## A table of longitudinal speed of sound and density for crystals of space group P-43m that contain nitrogen

Let me start with what is in the table: 6 crystals of space group P-43m that contain nitrogen and their longitudinal speed of sound and density, each value from a VASP 6.6.1 calculation with LDA. Because LDA usually gives volumes slightly smaller than measured, the densities it gives are slightly too high.

| crystal | longitudinal speed of sound (km/s) | density (g/cm³) |
|---|---|---|
| Al4PN3 | 9.55 | 3.03 |
| B4AsN3 | 11.77 | 4.42 |
| B4As3N | 8.56 | 5.23 |
| InB3N4 | 9.66 | 5.39 |
| Ga4PN3 | 6.95 | 5.62 |
| In4PN3 | 5.25 | 6.41 |

On the whole, density and longitudinal speed of sound pull in opposite directions, in the sense that crystals whose density is higher mostly have a lower longitudinal speed of sound. Take B4AsN3 and Al4PN3, though. The density of B4AsN3 is higher, 4.42 g/cm³ to 3.03 g/cm³, but its longitudinal speed of sound, at 11.77 km/s, is higher than the 9.55 km/s of Al4PN3. Of all the crystals here, In4PN3 gives the highest density, 6.41 g/cm³, and Al4PN3 the lowest density, 3.03 g/cm³.